Formation energy and maximum atomic spin moment in a set of crystals of four elements

We calculated the formation energy and maximum atomic spin moment of 8 crystals of four elements with PBEsol, using VASP, and the results are collected in the table. Unlike the other columns, the mean atomic mass needs no calculation beyond the chemical formula.

| crystal | structure | formation energy (eV/atom) | mean atomic mass (u) | max. spin moment of an atom (μB) |
|---|---|---|---|---|
| Hf2VRuO8 | Cmm2 | -2.646 | 53.08 | 0.7 |
| CrCo2CuO4 | C2/m | -0.919 | 37.18 | 3.3 |
| Mg3CdCu4O8 | Pm | -1.318 | 35.47 | 0.3 |
| Mn2AlGaGe2 | P4mm | -0.196 | 58.64 | 1.8 |
| MnCrNi2As2 | Pmm2 | -0.178 | 62.36 | 2.5 |
| LiVMnF6 | P4_2nm | -2.686 | 25.20 | 4.5 |
| CoAg2GeSe4 | Pmn2_1 | -0.094 | 82.90 | 1.9 |
| CaVAsBr | Pmm2 | -0.604 | 61.46 | 2.6 |

Of all the crystals listed, CoAg2GeSe4 has the highest formation energy (-0.094 eV/atom) and LiVMnF6 the lowest (-2.686 eV/atom). On the whole, crystals with a higher formation energy also have a higher mean atomic mass, though the pattern is not without exceptions. CrCo2CuO4 does not fit this tendency: its formation energy is higher than that of Hf2VRuO8 (-0.919 eV/atom against -2.646 eV/atom), yet its mean atomic mass is lower (37.18 u against 53.08 u).